# Summary of volume per atom and density for crystals of space group R-3

This table holds calculated volume per atom and density for 8 crystals of space group R-3, obtained with MACE-MPA-0 in MACE. Unlike the other columns, the mean atomic mass was fixed by the formula alone.

```
crystal     mean atomic mass (u)  volume per atom (Å³)  density (g/cm³)
Hf2ZnHgO6                     72                12.670             9.42
Ba2InSbO6                     61                14.829             6.80
GaInS3                        56                20.666             4.51
In6WO12                       56                12.875             7.23
La2MnZnO6                     49                12.266             6.69
La2MgGeO6                     47                12.060             6.48
TiMnO3                        30                11.422             4.38
Li16Ta2N8O                    22                 9.904             3.73
```

Crystals with a higher mean atomic mass mostly had a larger volume per atom as well. One exception was Hf2ZnHgO6: its mean atomic mass was higher than that of GaInS3 (72 u against 56 u), yet its volume per atom was smaller (12.670 Å³ against 20.666 Å³).